Summary of formation energy, volume per atom and density for crystals that contain antimony

Calculations with PET-OMat-S, carried out in UPET, provide the formation energy, volume per atom and density of the 13 crystals that contain antimony listed below.

```
crystal             formation energy (eV/atom)  volume per atom (Å³)  density (g/cm³)
Ni6SbTe2 (I4mm)                        −0.1635                15.399              8.7
B2SbAs (R3m)                            0.2558                16.217              5.6
B5Sb3As2 (R3m)                          0.2847                16.644              5.7
Li2GaSb (Heusler)                      −0.4085                19.289              4.4
Ta2Nb2Sb3As4P (Cm)                     −0.3129                19.864              8.7
Li2Sb (P4/nmm)                         −0.4896                20.136              3.7
Li3SbS3 (R-3)                          −0.9385                20.733              2.7
WMoSb2 (P-3m1)                          0.5324                21.684             10.0
Ga2SbP (R3m)                           −0.2012                25.353              4.8
Ga4Sb3P (P-43m)                        −0.1662                27.573              5.1
In4SbAsP2 (P-4m2)                      −0.1718                29.618              5.0
AlIn7Sb5As3 (P3m1)                     −0.1382                33.120              5.2
Cd2SbCl (P3m1)                         −0.3942                34.932              4.5
```

As a rule, though not without exceptions, the crystals with the higher formation energy are also those with the higher density. The tendency is not followed by AlIn7Sb5As3 and Ta2Nb2Sb3As4P. Here AlIn7Sb5As3 has the higher formation energy, −0.1382 eV/atom compared with −0.3129 eV/atom, while its density of 5.2 g/cm³ is lower than the value of 8.7 g/cm³ for Ta2Nb2Sb3As4P. The formation energy is nearly the same for Ni6SbTe2 and Ga4Sb3P (−0.1635 eV/atom and −0.1662 eV/atom), but their densities differ clearly, at 8.7 g/cm³ and 5.1 g/cm³.